# Formation energy and maximum atomic spin moment across a set of crystals of space group C222_1

Using VASP with PBE+U, the formation energy and maximum atomic spin moment were calculated for 12 crystals of space group C222_1, and the results are collected in the table below.

| crystal | formation energy (eV/atom) | max. spin moment of an atom (μB) |
|---|---|---|
| Gd3AsO7 | -3.250 | 6.8 |
| K2MnGe2O6 | -2.156 | 4.6 |
| K2MnSi2O6 | -2.773 | 4.6 |
| K2MnSn2O6 | -1.930 | 4.6 |
| Mn2BeGeO4 | -1.958 | 4.5 |
| Mn2Si2Pb2O9 | -2.296 | 3.9 |
| K2FeGe2O6 | -2.063 | 3.7 |
| K2Mn2ZnO6 | -1.737 | 3.1 |
| K2CoGe2O6 | -2.031 | 2.7 |
| Cs2Ti2CoO6 | -2.735 | 2.7 |
| Rb2NiSi2O6 | -2.576 | 1.8 |
| Rb3NaV2O7 | -2.369 | 0.0 |

Looking at the formation energy, the two ends of the range are K2Mn2ZnO6 with -1.737 eV/atom and Gd3AsO7 with -3.250 eV/atom. The maximum atomic spin moment and the formation energy do not seem to be related in any clear way for these crystals. A mean formation energy of -2.115 eV/atom is found for the 6 crystals that contain potassium, while the other crystals have a mean of -2.531 eV/atom. The series K2MnSi2O6 -2.773 eV/atom, K2MnGe2O6 -2.156 eV/atom, K2MnSn2O6 -1.930 eV/atom changes only one element, which moves down a group of the periodic table. The formation energy increases at each step.